# Band gaps for crystals that contain boron

We calculated the band gaps of 7 crystals that contain boron. The method was LMBJ, and the program was VASP. The results are in the table. The crystal structures had been relaxed with HSE06 before these calculations. No calculation was needed for the mean atomic mass. The formula fixed it.

| crystal | structure | mean atomic mass (u) | band gap (eV) |
|---|---|---|---|
| AlB2SbAs2 | P3m1 | 53 | 0.824 |
| AlB2SbAsP | Cm | 46 | 0.914 |
| AlB2SbP2 | P3m1 | 39 | 0.949 |
| Ga3BN4 | P-43m | 35 | 3.574 |
| GaBN2 | P-4m2 | 27 | 4.533 |
| GaB3N4 | P-43m | 20 | 4.971 |
| BN | zinc blende | 12 | 5.853 |

- Sorted by mean atomic mass, the crystals stood in exactly the reverse order of a sort by band gap. There was no exception.
- The 3 crystals that contain antimony had a mean band gap of 0.896 eV. The others averaged 4.733 eV.
- Of all the crystals, BN reached the largest band gap: 5.853 eV. AlB2SbAs2 had the smallest band gap: 0.824 eV.